## Crystals of space group Cm: density and mean nearest-neighbour distance

We calculated the density and mean nearest-neighbour distance of 9 crystals of space group Cm. The method was PET-OMAD-S. The calculations ran in UPET. The column with the mean atomic mass needs no calculation. The formula determines it.

```
crystal	mean atomic mass (u)	density (g/cm³)	mean nearest-neighbour distance (Å)
Ti3Mo3C5	44.68	6.85	2.06
AlGa2InP4	50.64	3.92	2.37
Al3Ga2InAs6	65.40	4.59	2.47
Zr3Ti2Pb5O15	65.82	8.04	2.06
WSiGe	94.85	11.14	2.62
Ge3Sn2Te3Se2	99.61	6.21	2.77
MgZnCd2Te4	103.11	5.28	2.72
TaReWP3	107.32	12.33	2.43
Cd6HgTe6Se	122.83	6.11	2.76
```

As a rule, a larger mean nearest-neighbour distance goes with a higher mean atomic mass in this table. Compare WSiGe with TaReWP3. WSiGe has a mean nearest-neighbour distance of 2.62 Å, TaReWP3 one of 2.43 Å. Still, WSiGe has a lower mean atomic mass, with 94.85 u against 107.32 u.